### Calculated densities of states near the Fermi level for crystals that contain silver

This table holds calculated values of the densities of states near the Fermi level for 15 crystals that contain silver. The calculations were done in FLEUR at the WC level. The crystal structures used here had been relaxed beforehand with r2SCAN. The mean atomic mass follows from the formula and does not depend on the calculations.

| crystal | structure | mean atomic mass (u) | DOS within 0.2 eV of the Fermi level (states/eV per atom) |
|---|---|---|---|
| AgAu3 | I4/mmm | 174.69 | 0.279 |
| AgAu2Sn | Pmm2 | 155.13 | 0.296 |
| Ag3Au3Sn2 | P-6m2 | 143.99 | 0.284 |
| AgAuPdSn2 | P3m1 | 129.74 | 0.327 |
| Ag3W | Cu3Au type | 126.86 | 2.125 |
| InAg4Bi | P-6m2 | 125.88 | 0.291 |
| Ag3Sn | Fm-3m | 110.58 | 0.225 |
| Ag3Sn | Pmmn | 110.58 | 0.267 |
| Ag2PdSn | P2_1/m | 110.22 | 0.370 |
| ZnAg3 | P6_3/mmc | 97.25 | 0.264 |
| GaAg2 | P-62m | 95.15 | 0.282 |
| Cu3Ag3Sn2 | P-6m2 | 93.96 | 0.268 |
| NbCoAgRh | Pmmm | 90.65 | 0.245 |
| Ti2Ta2Cu5Ag | P4mm | 88.32 | 0.718 |
| Al5Ag | C2/m | 40.46 | 0.358 |

- The highest density of states near the Fermi level in the table belongs to Ag3W (2.125 states/eV per atom). The lowest density of states near the Fermi level belongs to Ag3Sn (Fm-3m) (0.225 states/eV per atom).
- We find no clear connection between the density of states near the Fermi level and the mean atomic mass in these crystals.
- Although AgAu3 and GaAg2 share nearly the same density of states near the Fermi level, 0.279 states/eV per atom and 0.282 states/eV per atom, they differ clearly in mean atomic mass, which is 174.69 u for AgAu3 and 95.15 u for GaAg2.